For 6 crystals of space group P4/mmm that contain sulfur, the table gives the band gaps. The calculations used PW91 as implemented in GPAW 26.7.0. Before these calculations, the structures were relaxed with PBE. Mean atomic masses are taken from the formulas, not from the calculations.

| crystal | band gap (eV) | mean atomic mass (u) |
|---|---|---|
| TiPbSO2 | 0.25 | 63.83 |
| SnPbSO2 | 0.00 | 77.99 |
| HfPbSO2 | 1.45 | 89.95 |
| Ca2ZnCdS4 | 0.00 | 48.27 |
| Ca2CdSnS4 | 0.00 | 54.94 |
| Pb2SeS | 0.32 | 131.36 |

Where the mean atomic mass is higher, the band gap is usually larger too. SnPbSO2 and TiPbSO2 go against this tendency. The mean atomic mass of SnPbSO2 is higher (77.99 u against 63.83 u), yet its band gap is smaller (0.00 eV against 0.25 eV).

The band gaps here come from PW91, which usually gives values smaller than measured ones. The calculations say nothing about whether each of these crystals can be made. Some are known only on paper.